# Films that contain germanium: minimum direct gap, electron affinity, ionisation energy and surface energy relative to the bulk and H2

For this report I calculated the minimum direct gap, electron affinity, ionisation energy and surface energy relative to the bulk and H2 of 10 films that contain germanium, using PBE in VASP, and the results are gathered in the table below.

```
crystal         crystal structure              film  minimum direct gap (eV)  electron affinity (eV)  ionisation energy (eV)  surface energy against bulk and H2 (J/m²)
SiGe4(001)                   C2/m   5.5 Å, H-capped                      2.0                    3.16                    5.18                                        0.5
Si4GeSn(11-20)               P3m1   4.0 Å, H-capped                      2.0                    3.07                    5.08                                        0.1
SiGe(100)                    Pmma   4.0 Å, H-capped                      2.2                    2.92                    5.05                                        0.2
Si2GeSn(11-20)                R3m   6.2 Å, H-capped                      1.4                    3.36                    4.78                                        0.1
Si3Ge(11-20)                  R3m   7.8 Å, H-capped                      1.2                    3.49                    4.71                                        0.2
Si3GeSn2(100)                Imm2   6.2 Å, H-capped                      0.9                    3.69                    4.59                                        0.2
Ge5Sn(001)                   C2/m  10.7 Å, H-capped                      0.5                    4.10                    4.58                                        0.5
Ge4Sn(100)                   C2/m  12.1 Å, H-capped                      0.4                    4.08                    4.45                                        0.4
SiGe3(11-20)                 P3m1  12.0 Å, H-capped                      1.0                    3.56                    4.45                                        0.3
Si2Ge(001)                   C2/c  16.2 Å, H-capped                      0.7                    3.80                    4.43                                        0.1
```

The data suggest that the electron affinity tends to decrease as the minimum direct gap increases, even if not every crystal follows this. One exception concerns Ge5Sn(001) and Ge4Sn(100). The minimum direct gap is larger for Ge5Sn(001) (0.5 eV) than for Ge4Sn(100) (0.4 eV), while the electron affinity of Ge5Sn(001), at 4.10 eV, is larger than that of Ge4Sn(100), at 4.08 eV.